For 7 crystals that contain fluorine, the band gaps were calculated with HSE06 using VASP, and the results are collected in the following table. While the other quantities were calculated, the mean atomic mass is obtained simply from the formula.

| crystal | structure | band gap (eV) | mean atomic mass (u) |
|---|---|---|---|
| Li2ClF | P4/mmm | 8.06 | 17.1 |
| NaF | rock salt | 8.45 | 21.0 |
| KMgF3 | cubic perovskite | 10.41 | 24.1 |
| Li2BrF | P4/mmm | 6.80 | 28.2 |
| KF | rock salt | 8.05 | 29.0 |
| GaF | CsCl type | 0.76 | 44.4 |
| TaF3 | ReO3 type | 0.00 | 59.5 |

In general, the mean atomic mass is lower where the band gap is larger, with some exceptions. The comparison of KMgF3 with Li2ClF runs against this pattern. Although KMgF3 has a larger band gap (10.41 eV versus 8.06 eV), its mean atomic mass of 24.1 u is higher than that of Li2ClF (17.1 u). The band gap ranges from 0.00 eV for TaF3 to 10.41 eV for KMgF3.